# Films that contain silicon: mean nearest-neighbour distance, band gap, ionisation energy and surface energy

Here are mean nearest-neighbour distance, band gap, ionisation energy and surface energy of 11 films that contain silicon. Every number comes from an r2SCAN calculation in VASP 6.6.1.

```
crystal        crystal structure   film  mean nearest-neighbour distance (Å)  band gap (eV)  ionisation energy (eV)  surface energy (J/m²)
La3SiI5(010)                 P-1  8.7 Å                                 3.00            0.7                    3.97                    0.1
NaAlSi(100)               P4/nmm  8.2 Å                                 2.69            0.2                    3.42                    0.7
AlSiP3(001)                 Pnma  9.1 Å                                 2.24            0.5                    5.36                    0.8
Rb2SiF6(110)               Fm-3m  5.9 Å                                 1.96            7.7                    8.45                    0.2
TiSiC2(11-20)               P3m1  6.5 Å                                 1.86            1.0                    4.28                    2.0
SnSiO4(010)                 Cmmm  9.7 Å                                 1.84            2.0                    7.26                    1.5
SiGeO4(110)               I4_1md  6.5 Å                                 1.76            3.7                    8.91                    1.2
ZnSiN2(100)               Pna2_1  7.9 Å                                 1.74            2.4                    5.69                    2.1
Si2GeN4(010)              P2_1/m  7.4 Å                                 1.70            1.3                    6.02                    2.7
SiO2(100)               I4_1/amd  3.5 Å                                 1.68            5.9                    8.43                    1.0
Si3N4(0001)               P6_3/m  7.3 Å                                 1.67            2.4                    5.95                    3.1
```

There is a positive tendency between ionisation energy and band gap. Where the ionisation energy is higher, the band gap is mostly larger too. The tendency breaks for Si2GeN4(010) and ZnSiN2(100). Although the ionisation energy of Si2GeN4(010) (6.02 eV) is higher than that of ZnSiN2(100) (5.69 eV), the band gap of Si2GeN4(010) (1.3 eV) is smaller than that of ZnSiN2(100) (2.4 eV). The largest band gap in the table belongs to Rb2SiF6(110) (7.7 eV), the smallest to NaAlSi(100) (0.2 eV).